Listed below are 11 crystals of space group Fm-3m, each with its density, volume per atom and formation energy, all calculated with SevenNet-0 as implemented in SevenNet 0.13.0. Calculations such as these do not indicate whether all of the crystals can be made. Certain of them exist solely on paper.

| crystal | density (g/cm³) | volume per atom (Å³) | formation energy (eV/atom) |
|---|---|---|---|
| HfSnPb2O6 | 9.484 | 14.1 | -2.009 |
| ScPb2BiO6 | 8.667 | 14.6 | -1.610 |
| Ba2NaReO6 | 6.457 | 14.9 | -2.320 |
| Ba2TaSnO6 | 7.226 | 15.4 | -2.598 |
| Ba2IrBiO6 | 8.072 | 15.9 | -1.750 |
| Cs2GaAgF6 | 5.146 | 18.0 | -2.427 |
| La2VFeS6 | 5.140 | 18.6 | -1.275 |
| NaSbF6 | 2.852 | 18.8 | -2.504 |
| NaPb2S6I | 5.052 | 24.9 | 0.251 |
| Ba6SnPbO2 | 5.775 | 34.0 | -1.455 |
| K3LaCl6 | 2.048 | 38.0 | -2.158 |

The density ranges from 2.048 g/cm³ for K3LaCl6 to 9.484 g/cm³ for HfSnPb2O6. Crystals with a larger volume per atom tend, on the whole, to have a lower density.

Ba2IrBiO6 departs from this tendency. Its volume per atom is larger than that of Ba2NaReO6 (15.9 Å³ against 14.9 Å³), yet its density is higher (8.072 g/cm³ against 6.457 g/cm³). Density is the mean atomic mass divided by the volume per atom. For Ba2IrBiO6, the mean atomic mass is 77 u, against 58 u for Ba2NaReO6, and this heavier average more than offsets its larger volume per atom. That is why Ba2IrBiO6 is the denser crystal. A mean density of 7.614 g/cm³ is found for the 6 crystals that contain oxygen, as against 4.048 g/cm³ for the rest of the table.